Crystals that contain aluminium: calculated effective electron mass, band gap and effective hole mass

For 7 crystals that contain aluminium, the effective electron mass, band gap and effective hole mass were calculated with PBE in GPAW with local orbitals. The results are given in the following table.

```
crystal        structure  electron mass (mₑ)  band gap (eV)  hole mass (mₑ)
GaAlSb2           Pmn2_1               0.032          0.484            0.08
Al3InSb4            Amm2               0.054          0.703            0.11
Al3In3SbAs2P3       P31m               0.074          0.298            0.13
AlIn4P5             Imm2               0.076          0.872            0.17
Al3SbAsP            P3m1               0.138          0.577            0.24
AlAgSeS               Cc               0.168          1.442            0.50
ScAlSb2              R3m               0.700          0.876            0.37
```

At 1.442 eV, the band gap of AlAgSeS is the largest in this set. That of Al3In3SbAs2P3, at 0.298 eV, is the smallest. A tendency is apparent: where the band gap is larger, the effective hole mass is usually larger as well. The tendency is not followed by GaAlSb2 and Al3In3SbAs2P3. Here GaAlSb2 has the larger band gap, 0.484 eV compared with 0.298 eV, while its effective hole mass of 0.08 mₑ is smaller than the value of 0.13 mₑ for Al3In3SbAs2P3. For AlIn4P5 and ScAlSb2, the band gap differs only slightly (0.872 eV against 0.876 eV), whereas the effective hole mass differs markedly (0.17 mₑ against 0.37 mₑ).